Computed band gap and energy above the bulk for sheets that contain gallium

The table holds 8 sheets that contain gallium. It lists their band gap and energy above the bulk. Quantum ESPRESSO was used to compute these with rev-vdW-DF2.

| crystal | form | band gap (eV) | energy above the bulk (J/m²) |
|---|---|---|---|
| GaGeSbTe4 | 2 layers | 0.000 | 0.42 |
| GaInTeSe | 3 layers | 0.435 | 0.37 |
| GaAsTeSe2 | single layer | 0.000 | 0.34 |
| Ga2AgSbS5 | single layer | 0.000 | 0.30 |
| GaS | 4 layers | 1.699 | 0.27 |
| GaIn3Se2S2 | single layer | 1.538 | 0.25 |
| GaSe | 3 layers | 1.103 | 0.25 |
| GaInSeS | 3 layers | 0.891 | 0.20 |

The energy above the bulk mostly falls as the band gap grows. A few crystals may break this pattern. Compare GaS with GaInSeS. The band gap is larger for GaS, at 1.699 eV against 0.891 eV. The energy above the bulk of GaS, 0.27 J/m², is nevertheless higher than that of GaInSeS, 0.20 J/m². GaInTeSe and Ga2AgSbS5 are also an exception. GaInTeSe has the larger band gap, with 0.435 eV against 0.000 eV. Yet its energy above the bulk is higher, with 0.37 J/m² against 0.30 J/m². Split the table by whether the crystals contain tellurium. The 3 that do have a mean band gap of 0.145 eV. The rest have 1.046 eV.